The table lists the change in volume per atom and distance to the site's neighbours of 10 point defects in crystals that contain phosphorus, which I calculated with SevenNet-l3i5 in SevenNet 0.13.0.

| crystal | crystal structure | defect | change in volume (%) | mean distance to neighbours (Å) |
|---|---|---|---|---|
| AlGaPN | P3m1 | 25% Pb | 11.0 | 2.5779 |
| Ga6PN5 | Cm | Se-doped, cell of 24 atoms | 7.4 | 2.4078 |
| Nb3AsP2 | C2 | 25% Si | 1.3 | 2.6062 |
| TaNb3As2P2 | C2 | 25% Se | 1.2 | 2.6389 |
| Al3Ga3As5P | P3m1 | Te-doped, cell of 48 atoms | 1.1 | 2.6691 |
| Li3P | P6_3/mmc | 12.5% Ge, +2% biaxial strain in the (0001) plane | 0.7 | 2.7022 |
| TaNb3P4 | Cm | 16.7% Ti | -0.5 | 2.5266 |
| ZnSiP2 | P3m1 | 11.1% Cu | -1.2 | 2.2389 |
| CsBa2PI2 | P-6m2 | Te-doped, cell of 24 atoms | -1.2 | 3.6379 |
| AlGa4P5 | Imm2 | 20% C | -10.0 | 2.0562 |

The largest change in volume per atom I found is that of AlGaPN with 25% Pb (11.0 %). The smallest change in volume per atom is that of AlGa4P5 with 20% C (-10.0 %). In this table I see no clear relation between the change in volume per atom and the distance to the site's neighbours.